## Computed band gap, surface energy and mean nearest-neighbour distance for a set of films with (11-20) faces that contain oxygen

The table below gives the band gap, surface energy and mean nearest-neighbour distance of 7 films with (11-20) faces that contain oxygen, as calculated with PBEsol in VASP.

\begin{tabular}{lrrrrr}
\hline
crystal & crystal structure & film & band gap (eV) & surface energy (J/m²) & mean nearest-neighbour distance (Å) \\
\hline
Al2O3(11-20) & R-3c & 9.6 Å & 3.277 & 2.162 & 1.8289 \\
AlGaO3(11-20) & R-3 & 9.8 Å & 2.327 & 1.820 & 1.8532 \\
AlInO3(11-20) & R3m & 4.9 Å & 1.204 & 1.492 & 1.8692 \\
MgZnCdO3(11-20) & P3m1 & 6.2 Å & 0.997 & 1.441 & 1.9662 \\
CoPtSeO(11-20) & R3m & 7.7 Å & 0.000 & 0.608 & 2.0078 \\
MgZnCd2O4(11-20) & P3m1 & 8.5 Å & 0.822 & 0.840 & 2.0143 \\
CdO(11-20) & wurtzite & 7.3 Å & 0.720 & 0.841 & 2.1364 \\
\hline
\end{tabular}

The values of band gap lie between 0.000 eV, found for CoPtSeO(11-20), and 3.277 eV, found for Al2O3(11-20). In general, a higher surface energy is accompanied by a larger band gap, though the relation is not strict. Compare CdO(11-20) and MgZnCd2O4(11-20): the surface energy is higher for CdO(11-20) (0.841 J/m² against 0.840 J/m²), whereas the band gap of CdO(11-20) is smaller (0.720 eV against 0.822 eV). This does not follow the tendency.